**Overview of density of states near the Fermi level and volume per atom for crystals that contain lead**

Below are 17 crystals that contain lead with their density of states near the Fermi level and volume per atom, as calculated in SIESTA with LDA.

| crystal | structure | DOS within 0.2 eV of the Fermi level (states/eV per atom) | volume per atom (Å³) |
|---|---|---|---|
| CrPbO3 | cubic perovskite | 0.67 | 10.96 |
| SnPb | P2/c | 0.57 | 28.66 |
| Rh3Pb2S2 | R-3m | 0.50 | 18.34 |
| GePb | R-3m | 0.42 | 26.19 |
| CdSnPb | Fmmm | 0.40 | 25.99 |
| Li2PbAsP | P4mm | 0.39 | 20.64 |
| GeSnPb2 | P3m1 | 0.37 | 34.05 |
| ZnAu2Sn2Pb | R3m | 0.37 | 23.23 |
| InAu2Sn2Pb | R3m | 0.35 | 24.65 |
| Mg2Pb | CdI2 type | 0.33 | 24.37 |
| CaNb2PbO6 | P4/mmm | 0.32 | 12.63 |
| BaSrPb2O6 | P4mm | 0.30 | 15.61 |
| GePb9 | R3m | 0.26 | 38.58 |
| Ge6SnPb | P3m1 | 0.25 | 26.01 |
| NiPb3P4 | I-42m | 0.23 | 24.55 |
| Si4Ge4PbC | R3m | 0.23 | 20.21 |
| SiPbAs2 | I-42d | 0.04 | 24.09 |

We see no clear connection between the density of states near the Fermi level and the volume per atom here. The density of states near the Fermi level ranges from 0.04 states/eV per atom for SiPbAs2 up to 0.67 states/eV per atom for CrPbO3.

A word of caution: some of these crystals exist only on paper, and calculations of this kind can't tell us which ones can be made.